We calculated the band gap, density and lattice parameter a of 6 crystals of space group C2/m that contain oxygen with rSCAN, using VASP. The table collects the results. The mean atomic mass is read off the formula. It is not an output of the calculations.

| crystal | band gap (eV) | density (g/cm³) | mean atomic mass (u) | a (Å) |
|---|---|---|---|---|
| Li3AlGa2O6 | 2.663 | 4.9 | 24 | 8.5936 |
| Si3GeO8 | 4.847 | 4.8 | 24 | 8.4533 |
| Mg2SiGeO6 | 4.469 | 4.7 | 25 | 9.2011 |
| HfTi3O8 | 2.272 | 5.7 | 38 | 9.2771 |
| MgTa2O6 | 4.929 | 7.2 | 54 | 9.8301 |
| Hf5N5O2 | 0.000 | 12.0 | 83 | 10.3398 |

The density ranges from 4.7 g/cm³ for Mg2SiGeO6 up to 12.0 g/cm³ for Hf5N5O2. Crystals with a larger lattice parameter a mostly have a higher density too. Li3AlGa2O6 and Mg2SiGeO6 are one counterexample. The lattice parameter a of Mg2SiGeO6 (9.2011 Å) is larger than that of Li3AlGa2O6 (8.5936 Å), but the density of Mg2SiGeO6 (4.7 g/cm³) is lower than that of Li3AlGa2O6 (4.9 g/cm³).